The table lists the electron affinity and minimum direct gap of 9 films that contain zinc. All values were calculated with LDA in CP2K 2026.2. Structural relaxation was done separately, using HSE06.

```
crystal             crystal structure    film  electron affinity (eV)  minimum direct gap (eV)
Zn3HgS4(11-20)                   P3m1   3.9 Å                     3.7                    2.395
Zn2Cd3Te3S2(11-20)                R3m   8.5 Å                     4.1                    1.461
Y2ZnNiO6(11-20)                   R-3   5.4 Å                     6.0                    0.413
ZrZnN2(11-20)                    P3m1   4.9 Å                     2.9                    1.736
ZnAlNO(100)                    Pca2_1  13.7 Å                     4.1                    1.762
Mg2ZnCdO4(11-20)                 P3m1   5.0 Å                     4.2                    1.535
Zn4CdTeSe4(010)                  Imm2   6.2 Å                     4.1                    1.055
HgZnTe2(110)                    I-42d  13.4 Å                     4.3                    0.878
Zn2GaNO2(100)                  Cmc2_1   9.6 Å                     4.5                    1.449
```

Minimum direct gap and electron affinity tend to move in opposite directions. Where the minimum direct gap is larger, the electron affinity is usually smaller. The trend does not hold for Mg2ZnCdO4(11-20) and Zn4CdTeSe4(010). Mg2ZnCdO4(11-20) has a larger minimum direct gap than Zn4CdTeSe4(010) (1.535 eV and 1.055 eV). Its electron affinity of 4.2 eV is still larger than the 4.1 eV of Zn4CdTeSe4(010). The minimum direct gap of Zn3HgS4(11-20) is the largest in this set, at 2.395 eV. At the other end, Y2ZnNiO6(11-20) has a minimum direct gap of 0.413 eV.